### Films with (100) faces: electron affinity and minimum direct gap

The table lists the electron affinity and minimum direct gap of 10 films with (100) faces, calculated with PBEsol in GPAW.

| crystal | crystal structure | film | electron affinity (eV) | minimum direct gap (eV) |
|---|---|---|---|---|
| SnO2(100) | rutile | 7.1 Å | 6.32 | 1.82 |
| In2O3(100) | Pbcn | 12.0 Å | 4.95 | 0.98 |
| GaInS2(100) | Pmn2_1 | 7.6 Å | 4.75 | 1.30 |
| MgGeO3(100) | – | 11 Å, O at the surface | 4.58 | 2.05 |
| Pb4TeSe2S(100) | C2/m | 14.2 Å | 4.32 | 0.99 |
| Al3In2AsP4(100) | Imm2 | 8.0 Å | 4.24 | 1.31 |
| MgCd2Se3(100) | I-4m2 | 6.4 Å | 3.98 | 1.75 |
| Ga3SbAs2(100) | I-4m2 | 4.1 Å | 3.93 | 0.97 |
| HfTiO4(100) | C2/m | 5.0 Å | 3.61 | 2.45 |
| In3AsP2(100) | I-4m2 | 4.2 Å | 3.59 | 1.61 |

The values show no clear connection between minimum direct gap and electron affinity. The minimum direct gap is largest for HfTiO4(100) (2.45 eV) and smallest for Ga3SbAs2(100) (0.97 eV). Of the crystals in the table, 4 contain oxygen. Their mean minimum direct gap is 1.82 eV, while that of the others is 1.32 eV.